**Calculated volume per atom and formation energy of crystals that contain silicon**

The table below lists the volume per atom and formation energy I have calculated so far for 13 crystals that contain silicon, using HSE06 in the unnamed plane-wave code.

| crystal | volume per atom (Å³) | formation energy (eV/atom) |
|---|---|---|
| Pd2Si (P-62m) | 14.0 | -0.872 |
| TiNbSi4 (F222) | 14.2 | -0.605 |
| TiVSi2Ge2 (F222) | 14.0 | -0.395 |
| Sr3SiO (Pnma) | 25.6 | -1.356 |
| TaNbSi (Fmmm) | 16.1 | -0.685 |
| TiTaSi4 (F222) | 14.1 | -0.561 |
| ZrHf2SiC4 (P3m1) | 14.6 | -0.239 |
| TiWSi2Ge2 (F222) | 14.5 | -0.273 |
| Pd3PtSi8 (C2/m) | 15.7 | -0.331 |
| ZrHfSi4 (P-1) | 16.4 | -0.649 |
| CoPt2W2Si4 (P3m1) | 15.6 | 0.050 |
| NbMoSi (P-62m) | 15.2 | -0.646 |
| Hf2SiSnO8 (Immm) | 11.2 | -2.800 |

The values of volume per atom do not follow the formation energy in any obvious way. Of the crystals in the table, Sr3SiO has the largest volume per atom (25.6 Å³) and Hf2SiSnO8 the smallest volume per atom (11.2 Å³).